Densities of states near the Fermi level for a set of crystals that contain silicon

The values in the table below are the densities of states near the Fermi level of 13 crystals that contain silicon, calculated with optB86b-vdW using VASP 6.6.1. The geometries come from an earlier relaxation with PBEsol, not from these calculations. I included the mean atomic mass, though it comes from the formula alone and not from the calculations.

| crystal | structure | mean atomic mass (u) | DOS within 0.2 eV of the Fermi level (states/eV per atom) |
|---|---|---|---|
| FeNiSi4 | R-3m | 37.81 | 0.41 |
| VSi2 | I4/mmm | 35.70 | 0.41 |
| Si2Ge2PbC | Imm2 | 70.11 | 0.35 |
| ZrCuSiAs | P4/nmm | 64.44 | 0.18 |
| HfTa2Si4Ge2 | C222 | 88.67 | 0.21 |
| W3Si4Ge2 | Fmm2 | 89.90 | 0.12 |
| TiSi2 | P6_222 | 34.68 | 0.42 |
| Ni2SiGe | Pmc2_1 | 54.53 | 0.28 |
| CuSi2 | I4/mcm | 39.91 | 0.41 |
| TaWSi3Ge | Amm2 | 86.95 | 0.25 |
| NiSi2P3 | Imm2 | 34.63 | 0.24 |
| NiPdSi4 | R-3m | 46.24 | 0.34 |
| Si2Ge2SnC | Imm2 | 55.36 | 0.23 |

- The mean atomic mass and the density of states near the Fermi level broadly run against each other here, so that a higher mean atomic mass usually comes with a lower density of states near the Fermi level.
- An example that does not follow the pattern is Si2Ge2PbC, whose mean atomic mass of 70.11 u exceeds the 34.63 u of NiSi2P3, while the density of states near the Fermi level of Si2Ge2PbC (0.35 states/eV per atom) is higher than that of NiSi2P3 (0.24 states/eV per atom).
- Of all the crystals in the table, TiSi2 has the highest density of states near the Fermi level, at 0.42 states/eV per atom, while W3Si4Ge2 has the lowest, at 0.12 states/eV per atom.